Sheets that contain germanium: electron affinity and ionisation energy

The table below lists the electron affinity and ionisation energy of 7 sheets that contain germanium, calculated with HSE06@PBE in GPAW 26.7.0. The relaxation of the structures was done separately, with rev-vdW-DF2, before these calculations.

```
crystal	form	electron affinity (eV)	ionisation energy (eV)
GeSnTeSe	4 layers	3.82	4.83
GeSnS2	2 layers	3.71	4.92
GeSnSe2	2 layers	3.78	4.93
GeS	3 layers	3.27	5.29
GeI2	2 layers	3.43	6.17
GePbS3	2 layers	3.71	6.42
TlGeF3	2 layers	2.23	6.62
```

Looking down the columns, the crystals with the larger electron affinity usually have the lower ionisation energy. Compare GePbS3 and GeS: the electron affinity is larger for GePbS3 (3.71 eV, against 3.27 eV), but the ionisation energy is higher (6.42 eV, against 5.29 eV).